Calculated elastic constant C44 and elastic constant C12 for crystals of three elements

I used UPET 0.3.1 with PET-MAD-S 1.6 to calculate the elastic constant C44 and elastic constant C12 of the 15 crystals of three elements in this table. Unlike the other columns, the mean atomic mass follows directly from the formula.

| crystal | structure | C44 (GPa) | mean atomic mass (u) | C12 (GPa) |
|---|---|---|---|---|
| CdHg2S3 | P3m1 | 10.5 | 101.63 | 48.2 |
| K2AgBr3 | P-3m1 | 12.2 | 70.96 | 19.5 |
| RbClF2 | R-3m | 13.7 | 39.73 | 16.1 |
| Mg3Hg2Te5 | I-4m2 | 17.7 | 111.21 | 21.1 |
| LiSbTe2 | R-3m | 20.1 | 95.97 | 17.5 |
| ZnPb3Se4 | R-3m | 24.2 | 125.36 | 61.4 |
| BaSr3F8 | Pm-3m | 33.6 | 46.01 | 45.0 |
| InCuAg2 | I-4m2 | 41.2 | 98.53 | 84.3 |
| ZnPbP2 | P-4m2 | 41.6 | 83.63 | 29.5 |
| LaB5C | P4mm | 86.7 | 29.28 | 50.2 |
| Zr4WSi5 | R-3m | 100.0 | 68.92 | 97.3 |
| Nb4WSi5 | R-3m | 112.3 | 69.59 | 92.4 |
| YAl2N3 | P-3m1 | 137.9 | 30.82 | 147.8 |
| B6P5N | P31m | 149.4 | 19.48 | 78.8 |
| Ga3InN4 | Pm-3m | 185.3 | 47.50 | 180.2 |

On the whole, the elastic constant C44 is higher where the elastic constant C12 is higher. CdHg2S3 and LiSbTe2 go against this. CdHg2S3 has the higher elastic constant C12 of the two, 48.2 GPa compared with 17.5 GPa, but its elastic constant C44, 10.5 GPa, is lower than the 20.1 GPa of LiSbTe2. ZnPb3Se4 and ZnPbP2 also go against the trend: ZnPb3Se4 has the higher elastic constant C12 (61.4 GPa against 29.5 GPa), yet its elastic constant C44 is lower, 24.2 GPa against 41.6 GPa for ZnPbP2. The 3 crystals that contain nitrogen have a mean elastic constant C44 of 157.5 GPa, the others one of 42.8 GPa.